Crystals of space group Pm-3m compared by density and volume per atom

For 11 crystals of space group Pm-3m, the density and volume per atom were computed with PBE, using VASP. The results are given in the table. Unlike the other columns, the mean atomic mass follows from the chemical formula and needs no calculation.

| crystal | mean atomic mass (u) | density (g/cm³) | volume per atom (Å³) |
|---|---|---|---|
| Ta4N3 | 109 | 15.15 | 11.99 |
| Nb3C2 | 61 | 6.92 | 14.54 |
| Be6Tl | 37 | 3.30 | 18.58 |
| Ga3Mo3Cl | 76 | 6.75 | 18.71 |
| Li3FeSb | 40 | 2.60 | 25.32 |
| Bi4C | 170 | 10.60 | 26.58 |
| SrSc3Zn | 58 | 3.26 | 29.32 |
| Y4I | 97 | 4.42 | 36.28 |
| Sr3HfNb | 107 | 4.61 | 38.48 |
| CaIn3O | 80 | 3.32 | 40.10 |
| Ba4Nb | 128 | 4.23 | 50.42 |

- The density ranges from 2.60 g/cm³ for Li3FeSb to 15.15 g/cm³ for Ta4N3.
- The density and the mean atomic mass tend to go together in this table: a higher density usually comes with a higher mean atomic mass.
- Nb3C2 and Ba4Nb go against this trend. Nb3C2 has the higher density of the two (6.92 g/cm³ against 4.23 g/cm³), yet its mean atomic mass (61 u) is lower than that of Ba4Nb (128 u).
- Density is mean atomic mass over volume per atom. For Ba4Nb the mean atomic mass is higher than for Nb3C2, but the volume per atom is larger too, 50.42 Å³ against 14.54 Å³, and this is what makes Ba4Nb the less dense crystal.
- Ga3Mo3Cl is a further exception. Its density is higher than that of Y4I (6.75 g/cm³ against 4.42 g/cm³), yet its mean atomic mass is lower than that of Y4I (76 u against 97 u).
- Comparing Y4I with Ga3Mo3Cl, the larger volume per atom of Y4I (36.28 Å³, against 18.71 Å³) explains why it is less dense despite its heavier atoms.